The table below collects the density, volume per atom and formation energy of 11 crystals of two elements, all of them calculated with LDA in SIESTA.

```
crystal               density (g/cm³)  volume per atom (Å³)  formation energy (eV/atom)
CdBi2 (I4/mmm)                 10.699                  27.4                       0.142
YFe5 (P6/mmm)                   7.848                  13.0                      -0.070
WS2 (rutile)                    7.737                  17.7                      -0.674
ZrAl3 (Cu3Au type)              4.349                  16.4                      -0.497
Cu3Pt (R-3m)                   13.230                  12.1                      -0.039
CdSe (wurtzite)                 5.788                  27.5                      -0.538
In2Pt (antifluorite)           11.086                  21.2                      -0.460
TaTe2 (Pa-3)                    9.375                  25.8                       0.125
NbO (Pm-3m)                     7.495                  12.1                      -2.446
CoMo2 (fluorite)                9.315                  14.9                       0.640
Pd3Pt2 (C2/m)                  16.419                  14.4                      -0.025
```

No clear connection between the density and the volume per atom can be made out in this table. If the mean atomic mass is expressed in u and the volume per atom in Å³, the density in g/cm³ is their quotient multiplied by 1.6605. TaTe2, with a density of 9.375 g/cm³, and CoMo2, with 9.315 g/cm³, are hardly to be told apart by this measure, but their volumes per atom, 25.8 Å³ and 14.9 Å³, are clearly different.